Below are calculated ionisation energy, electron affinity and band gap for 10 sheets that contain oxygen. The calculations used r2SCAN+rVV10 and ran in VASP 6.6.1. The crystal structures were relaxed beforehand with a different method, r2SCAN+D3(BJ).

\begin{tabular}{lrrrr}
\hline
crystal & form & ionisation energy (eV) & electron affinity (eV) & band gap (eV) \\
\hline
AlHO2 & 4 layers & 5.99 & 0.78 & 5.210 \\
As2O3 & single layer & 6.29 & 1.83 & 4.461 \\
SbPO4 & single layer & 6.98 & 1.99 & 4.998 \\
SnO & 3 layers & 4.44 & 3.84 & 0.595 \\
Tl2O & 2 layers & 4.97 & 3.86 & 1.113 \\
LuBiS2O & single layer & 4.92 & 3.94 & 0.979 \\
Bi2S2O & single layer & 5.11 & 3.97 & 1.143 \\
CdMoTeO6 & single layer & 8.31 & 4.76 & 3.555 \\
ZrMo2O8 & 2 layers & 9.21 & 5.57 & 3.638 \\
VClO & 2 layers & 5.75 & 5.58 & 0.175 \\
\hline
\end{tabular}

Sort the crystals by ionisation energy, and the band gap mostly climbs along with it. The tendency does not hold for CdMoTeO6 and AlHO2. With 8.31 eV against 5.99 eV, CdMoTeO6 has the higher ionisation energy, but with 3.555 eV against 5.210 eV, its band gap is smaller. Likewise, compare ZrMo2O8 with SbPO4. The ionisation energy is 9.21 eV for ZrMo2O8 and 6.98 eV for SbPO4. The band gap is 3.638 eV for ZrMo2O8 and 4.998 eV for SbPO4. Here the crystal with the higher ionisation energy has the band gap that is smaller. AlHO2 has the largest band gap in the table, at 5.210 eV. VClO has the smallest, at 0.175 eV.